# Density of states near the Fermi level and Fermi velocity for a set of crystals of the WC type that contain nitrogen

For 6 crystals of the WC type that contain nitrogen, the following table gives the density of states near the Fermi level and Fermi velocity as calculated with PBE in FLEUR. The calculations start from crystal structures relaxed with PBEsol.

<table>
<tr><th>crystal</th><th>DOS within 0.2 eV of the Fermi level (states/eV per atom)</th><th>mean Fermi velocity (×10⁵ m/s)</th></tr>
<tr><td>HfN</td><td>0.8</td><td>3.44</td></tr>
<tr><td>MoN</td><td>0.5</td><td>6.40</td></tr>
<tr><td>WN</td><td>0.5</td><td>7.21</td></tr>
<tr><td>GaN</td><td>0.3</td><td>4.96</td></tr>
<tr><td>BN</td><td>0.2</td><td>8.77</td></tr>
<tr><td>VN</td><td>0.2</td><td>2.52</td></tr>
</table>

We find no clear connection between the Fermi velocity and the density of states near the Fermi level of these crystals.